Here are the effective hole mass, band gap, effective electron mass and volume per atom I calculated for 12 crystals of space group P-42m, using PBEsol as implemented in VASP.

```json
[
  {"crystal": "Zn4Te2SeS", "hole mass (mₑ)": 0.2, "band gap (eV)": 0.9, "electron mass (mₑ)": 0.10, "volume per atom (Å³)": 24.23},
  {"crystal": "ZnIn2Se4", "hole mass (mₑ)": 0.3, "band gap (eV)": 0.9, "electron mass (mₑ)": 0.11, "volume per atom (Å³)": 26.56},
  {"crystal": "AlGaIn2P4", "hole mass (mₑ)": 0.2, "band gap (eV)": 1.2, "electron mass (mₑ)": 0.19, "volume per atom (Å³)": 22.69},
  {"crystal": "YAlGa2N4", "hole mass (mₑ)": 1.2, "band gap (eV)": 1.5, "electron mass (mₑ)": 0.21, "volume per atom (Å³)": 12.61},
  {"crystal": "Cu2HgI4", "hole mass (mₑ)": 0.4, "band gap (eV)": 0.3, "electron mass (mₑ)": 0.22, "volume per atom (Å³)": 32.11},
  {"crystal": "YAl2InN4", "hole mass (mₑ)": 1.3, "band gap (eV)": 1.3, "electron mass (mₑ)": 0.22, "volume per atom (Å³)": 13.29},
  {"crystal": "Mg3AsP", "hole mass (mₑ)": 0.6, "band gap (eV)": 0.8, "electron mass (mₑ)": 0.30, "volume per atom (Å³)": 22.39},
  {"crystal": "AlGaB2P4", "hole mass (mₑ)": 0.3, "band gap (eV)": 0.6, "electron mass (mₑ)": 0.33, "volume per atom (Å³)": 15.58},
  {"crystal": "Ga3InTl4Se8", "hole mass (mₑ)": 0.5, "band gap (eV)": 0.3, "electron mass (mₑ)": 0.36, "volume per atom (Å³)": 25.77},
  {"crystal": "Sc6AlInN8", "hole mass (mₑ)": 3.0, "band gap (eV)": 2.2, "electron mass (mₑ)": 0.38, "volume per atom (Å³)": 13.87},
  {"crystal": "Na2CaYCuS4", "hole mass (mₑ)": 1.5, "band gap (eV)": 1.5, "electron mass (mₑ)": 0.47, "volume per atom (Å³)": 24.64},
  {"crystal": "ScGaB2N4", "hole mass (mₑ)": 1.2, "band gap (eV)": 2.2, "electron mass (mₑ)": 1.12, "volume per atom (Å³)": 8.91}
]
```

The band gap and the volume per atom broadly run against each other here, so that a larger band gap usually comes with a smaller volume per atom. An example that does not follow the pattern is Na2CaYCuS4, whose band gap of 1.5 eV exceeds the 0.6 eV of AlGaB2P4, while the volume per atom of Na2CaYCuS4 (24.64 Å³) is larger than that of AlGaB2P4 (15.58 Å³). A further case is Sc6AlInN8 set against YAlGa2N4. Even though the band gap of Sc6AlInN8 (2.2 eV) is larger than that of YAlGa2N4 (1.5 eV), its volume per atom is larger, at 13.87 Å³ compared with 12.61 Å³ for YAlGa2N4.

It is worth remembering that some of these crystals exist only on paper, and calculations of this kind don't show whether all of them can be made.